Using GPAW with r2SCAN, we computed the minimum direct gaps of 10 crystals of space group Pmn2_1. The results are listed in the table. All crystals had first been relaxed with PBE, and these structures were then used for the calculations. The mean atomic mass followed from the formula and was therefore not one of the calculated results.

| crystal | mean atomic mass (u) | minimum direct gap (eV) |
|---|---|---|
| MgZnO2 | 30.4 | 2.21 |
| Al2PCl | 30.1 | 2.02 |
| In2PCl | 74.0 | 0.69 |
| In2SeS | 85.2 | 1.79 |
| Al2SeS | 41.2 | 2.08 |
| GeSnO4 | 42.6 | 1.29 |
| GaAlAs2 | 61.6 | 1.38 |
| GaAlN2 | 31.2 | 3.37 |
| RuAsP | 69.0 | 1.02 |
| Ga2PCl | 51.5 | 0.71 |

- At the top end, the minimum direct gap of GaAlN2 was 3.37 eV. At the bottom end was In2PCl, with a minimum direct gap of 0.69 eV.
- Crystals with a higher mean atomic mass tended to have a smaller minimum direct gap.
- This did not hold for In2SeS and Ga2PCl. The mean atomic mass of In2SeS was higher, 85.2 u against 51.5 u, yet its minimum direct gap was larger, 1.79 eV against 0.71 eV.
- A second departure from the tendency appeared for GaAlN2 against Al2PCl. The higher mean atomic mass belonged to GaAlN2 (31.2 u, compared with 30.1 u for Al2PCl), but the minimum direct gap we calculated for GaAlN2 (3.37 eV) is larger than that for Al2PCl (2.02 eV).
- Splitting the table into the 4 crystals that contain aluminium and the rest gave a mean minimum direct gap of 2.21 eV for the first group and 1.28 eV for the second.